The 14 carbon-doped crystals in the table below were treated with CHGNet 0.3.0 in the chgnet package, and their calculated distance to the site's neighbours and change in volume per atom are listed.

| crystal | crystal structure | defect | mean distance to neighbours (Å) | change in volume (%) |
|---|---|---|---|---|
| YN | rock salt | C-doped, cell of 32 atoms | 2.50 | 0.81 |
| YScN2 | P4/mmm | C-doped, cell of 32 atoms | 2.39 | 0.76 |
| ZrN | rock salt | C-doped, cell of 32 atoms | 2.29 | 0.46 |
| ZrHfTiN3 | Imm2 | C-doped, cell of 30 atoms | 2.23 | 0.44 |
| Ge | P6_3/mmc | C-doped, cell of 48 atoms | 2.07 | -2.75 |
| Li2MnN2 | P-3m1 | C-doped, cell of 45 atoms | 2.03 | 0.25 |
| Al3Ga2InN6 | Cm | C-doped, cell of 36 atoms | 2.02 | 0.73 |
| GaN | wurtzite | C-doped, cell of 36 atoms | 1.95 | 0.56 |
| Ge3N4 | P6_3/m | C-doped, cell of 42 atoms | 1.87 | 0.97 |
| SiGeN2O | Cm | C-doped, cell of 30 atoms | 1.82 | 1.04 |
| Si2GeN4 | Pm | C-doped, cell of 28 atoms | 1.80 | 1.16 |
| AlBN2 | P-4m2 | C-doped, cell of 32 atoms | 1.80 | 0.47 |
| B6P | R-3m | C-doped, cell of 28 atoms | 1.68 | -4.26 |
| B6PN5 | R3 | C-doped, cell of 48 atoms | 1.58 | -0.12 |

Within this set, the distance to the site's neighbours does not vary with the change in volume per atom in any systematic way. Of the crystals in the table, 3 contain boron. Their mean change in volume per atom is -1.30 %, whereas the remaining crystals average 0.40 %. At 1.16 %, the change in volume per atom of C-doped Si2GeN4 is the largest in the set. The smallest value, -4.26 %, belongs to C-doped B6P.